Calculations with HSEsol in VASP gave band gaps for 6 crystals of space group P-6m2. The table collects the results. The crystal structures had been relaxed beforehand with r2SCAN+D3(BJ). The mean atomic mass is taken from the formula, not from the calculations.

\begin{tabular}{lrr}
\hline
crystal & mean atomic mass (u) & band gap (eV) \\
\hline
Al2TeSe & 65 & 1.54 \\
Ga2TeSe & 87 & 0.88 \\
In2TeSe & 109 & 0.59 \\
MoSnS4 & 57 & 0.54 \\
SiGe2C & 46 & 0.00 \\
GaB2N3 & 22 & 0.00 \\
\hline
\end{tabular}

The series Al2TeSe 1.54 eV, Ga2TeSe 0.88 eV, In2TeSe 0.59 eV differs in one element only, taken from one group. Each step down lowers the band gap. In most pairs of crystals, the one with the larger band gap also has the higher mean atomic mass. The tendency fails for Al2TeSe and In2TeSe. The band gap is 1.54 eV for Al2TeSe and 0.59 eV for In2TeSe. The mean atomic mass is 65 u for Al2TeSe and 109 u for In2TeSe, so that of Al2TeSe is lower. Split the table by whether the crystals contain selenium. The 3 that do have a mean band gap of 1.00 eV. The others have a mean of 0.18 eV.